## Calculated formation energy and lattice parameter a of crystals of space group P-6m2 that contain sulfur

The table below collects the formation energy and lattice parameter a for 18 crystals of space group P-6m2 that contain sulfur. Every value comes from a PBE+D3(BJ) calculation carried out in VASP 6.6.1.

```json
[
  {"crystal": "TaMoSeS3", "formation energy (eV/atom)": -0.9618, "a (Å)": 3.257},
  {"crystal": "Mo3SnS8", "formation energy (eV/atom)": -0.7284, "a (Å)": 3.258},
  {"crystal": "VW3S8", "formation energy (eV/atom)": -0.9585, "a (Å)": 3.150},
  {"crystal": "HfReSe2S2", "formation energy (eV/atom)": -0.6947, "a (Å)": 3.424},
  {"crystal": "VWS4", "formation energy (eV/atom)": -0.9690, "a (Å)": 3.147},
  {"crystal": "NbSeS", "formation energy (eV/atom)": -0.9982, "a (Å)": 3.361},
  {"crystal": "VCrS4", "formation energy (eV/atom)": -0.8901, "a (Å)": 3.069},
  {"crystal": "NbVS4", "formation energy (eV/atom)": -1.0580, "a (Å)": 3.229},
  {"crystal": "VMoS4", "formation energy (eV/atom)": -0.9990, "a (Å)": 3.143},
  {"crystal": "HfTi2WS8", "formation energy (eV/atom)": -1.1967, "a (Å)": 3.312},
  {"crystal": "W2SeS3", "formation energy (eV/atom)": -0.8400, "a (Å)": 3.183},
  {"crystal": "Sn2SeS3", "formation energy (eV/atom)": -0.2155, "a (Å)": 3.655},
  {"crystal": "ZrW3Se4S4", "formation energy (eV/atom)": -0.8140, "a (Å)": 3.278},
  {"crystal": "PtMo3S8", "formation energy (eV/atom)": -0.6905, "a (Å)": 3.186},
  {"crystal": "Hf3ReS8", "formation energy (eV/atom)": -1.1838, "a (Å)": 3.431},
  {"crystal": "NbMoS4", "formation energy (eV/atom)": -1.0713, "a (Å)": 3.223},
  {"crystal": "ReSeS", "formation energy (eV/atom)": -0.2312, "a (Å)": 3.164},
  {"crystal": "Ta2NbMoS8", "formation energy (eV/atom)": -1.1119, "a (Å)": 3.264}
]
```

The formation energies do not follow the lattice parameters a in any clear way across this set. Whether every crystal in this set can be made is not something these calculations reveal, and some of the structures exist only on paper.